**Effective hole mass and effective electron mass computed for a set of crystals that contain oxygen**

This table gives computed effective hole mass and effective electron mass for 12 crystals that contain oxygen. The calculations used PBEsol as implemented in CP2K 2026.2. The crystal structures were relaxed beforehand with r2SCAN.

```
crystal,hole mass (mₑ),electron mass (mₑ)
SnC3O8 (C2),3.4,0.69
WSnO5 (C2),3.1,1.24
Ba3BPO7 (P6_3mc),1.8,0.58
LaLuAl2O6 (P-3m1),1.7,0.38
Pb4TeSO10 (Cm),1.6,0.51
SrTiAl2O6 (R32),1.3,1.39
SiGeO4 (I4_1md),1.3,0.33
ScAlO3 (Imma),1.2,1.53
Ba2TiPbO6 (P4/mmm),1.2,0.29
K3BrO (Pm-3m),1.1,0.34
Y2O3 (P-3m1),0.9,0.75
SrAg2O2 (I4_1/amd),0.5,0.86
```

The effective electron mass reaches its maximum of 1.53 mₑ for ScAlO3. Its minimum, 0.29 mₑ, belongs to Ba2TiPbO6. The effective hole mass and the effective electron mass show no clear relation in this table.